The table lists the minimum direct gap and mean nearest-neighbour distance of 11 sheets that contain tin. All values were calculated with PBEsol in VASP 6.6.1.

```
crystal        minimum direct gap (eV)  mean nearest-neighbour distance (Å)
HfSnO3                             3.8                                 2.09
HfSnO4                             3.2                                 2.09
Sn3SO6                             2.3                                 1.86
SnAsSe                             1.8                                 2.52
GeSnS2                             1.5                                 2.46
HfSn2S6                            1.5                                 2.56
ScSnSbS4                           1.0                                 2.66
TiSn3S8                            0.9                                 2.51
SnPbAs2                            0.7                                 2.65
Sn2Te3Se                           0.6                                 2.76
GeSnSb4Te4Se4                      0.2                                 2.85
```

In most cases, where the mean nearest-neighbour distance is larger, the minimum direct gap is smaller. HfSn2S6 goes against this. Its mean nearest-neighbour distance is larger than that of TiSn3S8 (2.56 Å against 2.51 Å). Yet its minimum direct gap is larger (1.5 eV against 0.9 eV). Of all entries, GeSnSb4Te4Se4 shows the largest mean nearest-neighbour distance, 2.85 Å. At the other end is Sn3SO6, with 1.86 Å.